# Computed change in volume per atom, distance to the site's neighbours and substitution energy for bromine-doped crystals

The table below gives calculated values of the change in volume per atom, distance to the site's neighbours and substitution energy for 13 bromine-doped crystals. All calculations used MACE-MPA-0+D3(BJ) as implemented in MACE.

```
crystal     crystal structure                                                              defect  change in volume (%)  mean distance to neighbours (Å)  substitution energy (eV)
GaIn3Se2S2               P3m1                                          Br-doped, cell of 32 atoms                -0.074                            2.665                     -0.36
WMo3Te2Se6               P3m1                                          Br-doped, cell of 36 atoms                -0.137                            2.657                     -0.15
As2S3                  P2_1/c                                          Br-doped, cell of 40 atoms                 1.027                            2.767                     -0.23
SnS2                   P6_3mc                                          Br-doped, cell of 24 atoms                 3.089                            2.860                     -0.16
PtO2                CdI2 type                                          Br-doped, cell of 27 atoms                14.255                            2.441                      1.46
GaSe                      R3m  Br-doped, +2% biaxial strain in the (0001) plane, cell of 28 atoms                -0.300                            2.645                     -0.05
BiSbTe2Se                 R3m                                          Br-doped, cell of 30 atoms                 0.400                            3.071                     -0.70
ZrTiS4                  P-3m1                                          Br-doped, cell of 24 atoms                 1.072                            2.772                     -0.36
WSnSeS3                  P3m1                                          Br-doped, cell of 24 atoms                 1.183                            2.742                      0.43
ZrI2Cl2                  P2/c                                          Br-doped, cell of 30 atoms                 0.547                            2.750                      0.40
Hf4TeSe7                   Pm                                          Br-doped, cell of 24 atoms                 0.828                            2.789                     -0.25
ZnHgS2                     Cm                                          Br-doped, cell of 36 atoms                 1.758                            2.801                     -0.12
Mo2TeSeS2                P3m1                                          Br-doped, cell of 24 atoms                 2.371                            2.621                      0.56
```

A larger distance to the site's neighbours mostly goes together with a lower substitution energy. Exceptions do occur. Br-doped ZnHgS2 has a larger distance to the site's neighbours than Br-doped GaIn3Se2S2 (2.801 Å against 2.665 Å), yet its substitution energy is higher (-0.12 eV against -0.36 eV). At 1.46 eV, the substitution energy of Br-doped PtO2 is the highest in the table. That of Br-doped BiSbTe2Se, -0.70 eV, is the lowest. The defects are neutral, and their energies refer to atoms exchanged with the pure elements.